### Crystals of space group P2, Debye temperature and mean nearest-neighbour distance from calculation

For 7 crystals of space group P2, Debye temperature and mean nearest-neighbour distance were computed at the SevenNet-l3i5 level using SevenNet and are summarized in the table.

| crystal | elastic Debye temperature (K) | mean nearest-neighbour distance (Å) |
|---|---|---|
| Hf2GeSnO8 | 438.46 | 1.975 |
| LaLuTa2O8 | 307.70 | 2.001 |
| ScTa2AlO8 | 494.92 | 1.943 |
| LuScTa2O8 | 408.12 | 1.976 |
| ZrHfCoNi3Si4 | 383.26 | 2.379 |
| ZnCd5SeS5 | 211.25 | 2.499 |
| LaYTa2O8 | 391.23 | 2.007 |

The mean nearest-neighbour distance of ZnCd5SeS5, 2.499 Å, is the maximum of the set. The minimum, 1.943 Å, belongs to ScTa2AlO8. In most cases the Debye temperature is lower where the mean nearest-neighbour distance is larger. For ZrHfCoNi3Si4 and LaLuTa2O8 the trend does not hold: ZrHfCoNi3Si4 has the larger mean nearest-neighbour distance (2.379 Å, 2.001 Å for LaLuTa2O8), and its Debye temperature of 383.26 K is higher than the 307.70 K of LaLuTa2O8.